### Calculated minimum direct gap, ionisation energy and electron affinity of films with (100) faces that contain oxygen

The table below lists the minimum direct gap, ionisation energy and electron affinity of 7 films with (100) faces that contain oxygen, as I calculated them with AM05 in SIESTA. All calculations start from structures that I relaxed earlier with PBEsol.

| crystal | crystal structure | film | minimum direct gap (eV) | ionisation energy (eV) | electron affinity (eV) |
|---|---|---|---|---|---|
| BaCaZr2O6(100) | Imm2 | 11.7 Å | 3.87 | 5.2 | 1.4 |
| HfO2(100) | Pca2_1 | 5.2 Å | 4.09 | 7.2 | 3.1 |
| SiO2(100) | rutile | 10.5 Å | 4.47 | 8.5 | 4.0 |
| ZrHfO4(100) | Cmmm | 10.2 Å | 2.60 | 6.8 | 4.3 |
| HfTiO4(100) | P2_1 | 4.9 Å | 2.79 | 7.2 | 4.5 |
| InHO2(100) | Pmn2_1 | 6.6 Å | 1.79 | 6.6 | 4.9 |
| Zn2GeSn2O8(100) | C2/m | 10.4 Å | 2.11 | 7.0 | 5.1 |

- The electron affinity of Zn2GeSn2O8(100), 5.1 eV, is the largest in the table, and that of BaCaZr2O6(100), 1.4 eV, is the smallest.
- Crystals with a larger minimum direct gap mostly have a smaller electron affinity.
- I note SiO2(100) and BaCaZr2O6(100) as one departure from the rule. The minimum direct gap of SiO2(100) (4.47 eV) is larger than that of BaCaZr2O6(100) (3.87 eV), and still its electron affinity, 4.0 eV, is larger than 1.4 eV.